The table below lists the transverse speed of sound, volume per atom and elastic constant C44 of 16 crystals of three elements, all calculated with PBEsol in VASP.

| crystal | transverse speed of sound (km/s) | volume per atom (Å³) | C44 (GPa) |
|---|---|---|---|
| Ti2VC3 (I4/mmm) | 6.18 | 9.5 | 186.78 |
| Si3Ge3N8 (R-3m) | 6.16 | 9.1 | 184.01 |
| AlInO3 (R3c) | 4.06 | 10.2 | 93.60 |
| BeSnP2 (I-42d) | 3.57 | 19.5 | 63.20 |
| CoNiRu (P3m1) | 3.45 | 11.5 | 112.48 |
| YCuAs2 (P4/nmm) | 2.89 | 18.1 | 55.54 |
| KRh2P2 (I4/mmm) | 2.69 | 19.4 | 19.84 |
| LuNiP (half-Heusler) | 2.47 | 16.2 | 47.48 |
| LiAlAg2 (Heusler) | 2.34 | 15.2 | 63.53 |
| In3As2P (I-4m2) | 2.29 | 27.3 | 37.20 |
| Cu3SbTe4 (I-42m) | 1.70 | 27.2 | 24.53 |
| Rb4MoS4 (P-43m) | 1.60 | 32.1 | 6.84 |
| Cd3HgSe4 (P-43m) | 1.56 | 28.4 | 21.91 |
| Ac2ZnHg (Heusler) | 1.49 | 29.9 | 28.08 |
| BaMg2Tl (Heusler) | 1.49 | 27.8 | 13.06 |
| In3Te2S (P-3m1) | 1.43 | 26.7 | 15.89 |

Ti2VC3 has the highest elastic constant C44 in the table at 186.78 GPa, and Rb4MoS4 the lowest at 6.84 GPa. Crystals with a higher elastic constant C44 mostly have a smaller volume per atom, though not in every case. This does not hold for In3As2P and KRh2P2, though: the elastic constant C44 of In3As2P is higher (37.20 GPa compared with 19.84 GPa), yet its volume per atom is larger than that of KRh2P2 (27.3 Å³ compared with 19.4 Å³).